Net spin moment per atom, density of states near the Fermi level and degree of spin polarisation near the Fermi level for crystals that contain lanthanum

Calculations with PBE in CP2K gave the net spin moment per atom, density of states near the Fermi level and degree of spin polarisation near the Fermi level shown here. The set covers 8 crystals that contain lanthanum.

| crystal | net moment per atom (μB) | DOS within 0.2 eV of the Fermi level (states/eV per atom) | degree of spin polarisation (%) |
|---|---|---|---|
| LaCo2As2 (I4/mmm) | 0.352 | 0.574 | 0.7 |
| LaMn2Si2 (I4/mmm) | 0.770 | 0.604 | 26.8 |
| KLaMoO4 (I4mm) | 0.205 | 0.304 | 45.9 |
| CaLaFe2O6 (Fm-3m) | 0.677 | 0.317 | 43.9 |
| La2MnAlO6 (R-3) | 0.400 | 0.302 | 100.0 |
| LaV2AgO6 (P4/mmm) | 0.194 | 0.268 | 79.3 |
| NaLaRu2O6 (I-42m) | 0.350 | 0.518 | 33.4 |
| NaLaNi2O4 (Amm2) | 0.125 | 0.324 | 33.9 |

The density of states near the Fermi level spans from 0.268 states/eV per atom for LaV2AgO6 to 0.604 states/eV per atom for LaMn2Si2. In most cases, where the degree of spin polarisation near the Fermi level is higher, the density of states near the Fermi level is lower.

Not all pairs follow the trend. LaMn2Si2 has a higher degree of spin polarisation near the Fermi level than LaCo2As2 (26.8 % vs. 0.7 %). Its density of states near the Fermi level is higher, though: 0.604 states/eV per atom vs. 0.574 states/eV per atom. NaLaRu2O6 and NaLaNi2O4 have nearly the same degree of spin polarisation near the Fermi level, 33.4 % and 33.9 %. Their density of states near the Fermi level differs clearly: 0.518 states/eV per atom against 0.324 states/eV per atom.